# Table of electron affinity and mean nearest-neighbour distance for single layers

Here are 8 single layers. For each one we give the electron affinity and mean nearest-neighbour distance, calculated with optB86b-vdW in VASP 6.6.1.

```
crystal	electron affinity (eV)	mean nearest-neighbour distance (Å)
BP	4.296	1.8537
ZrSe3	5.072	2.5665
ZrHfSe2S2	5.303	2.5837
SnS2	5.364	2.5876
WMoS4	4.200	2.4087
InSe	4.586	2.6650
CrBr3	4.828	2.5011
WS2	3.957	2.4140
```

Compare the electron affinity with the mean nearest-neighbour distance. On the whole, a larger electron affinity comes with a larger mean nearest-neighbour distance. BP and WS2 break the pattern. BP has the larger electron affinity, at 4.296 eV against 3.957 eV. Its mean nearest-neighbour distance, 1.8537 Å, is smaller than the 2.4140 Å of WS2. InSe has the largest mean nearest-neighbour distance in the table, at 2.6650 Å. BP has the smallest mean nearest-neighbour distance, at 1.8537 Å.